### Calculated maximum atomic spin moment and gap between filled and empty levels of point defects in crystals that contain tungsten

Listed below are the maximum atomic spin moment and gap between filled and empty levels of 9 point defects in crystals that contain tungsten. The numbers come from calculations with r2SCAN as the method and VASP as the code. All calculations start from structures that were relaxed earlier with rev-vdW-DF2.

| crystal | crystal structure | defect | max. spin moment of an atom (μB) | gap between filled and empty levels (eV) |
|---|---|---|---|---|
| WS2 | P6_3/mmc | W-on-S antisite, cell of 24 atoms | 1.70 | 0.00 |
| WSeS | P-6m2 | W-on-S antisite, cell of 24 atoms | 1.48 | 0.07 |
| WMoTe2Se2 | P3m1 | Mo-on-Te antisite (next to 3 Mo), cell of 24 atoms | 1.74 | 0.00 |
| W4Te7Se | Pm | Fe-doped, cell of 24 atoms | 2.69 | 0.07 |
| WMo3Se8 | Pmm2 | Mo-on-Se antisite (site 1 of 4), cell of 24 atoms | 1.89 | 0.12 |
| WMoS4 | P-6m2 | Mo-on-S antisite (next to 3 Mo), cell of 24 atoms | 2.05 | 0.17 |
| WMoTe3S | P3m1 | Br-doped, +2.4% biaxial strain in the (0001) plane, cell of 24 atoms | 0.58 | 0.24 |
| W3MoTe4S4 | P3m1 | Mo interstitial, cell of 37 atoms | 0.01 | 0.00 |
| W3Se2S4 | Cm | W-on-Se antisite (site 2 of 2), cell of 27 atoms | 1.71 | 0.48 |

The largest maximum atomic spin moment in this set belongs to Fe-doped W4Te7Se (2.69 μB) and the smallest to the Mo interstitial in W3MoTe4S4 (0.01 μB). The gap between filled and empty levels and the maximum atomic spin moment show no clear relation in this table.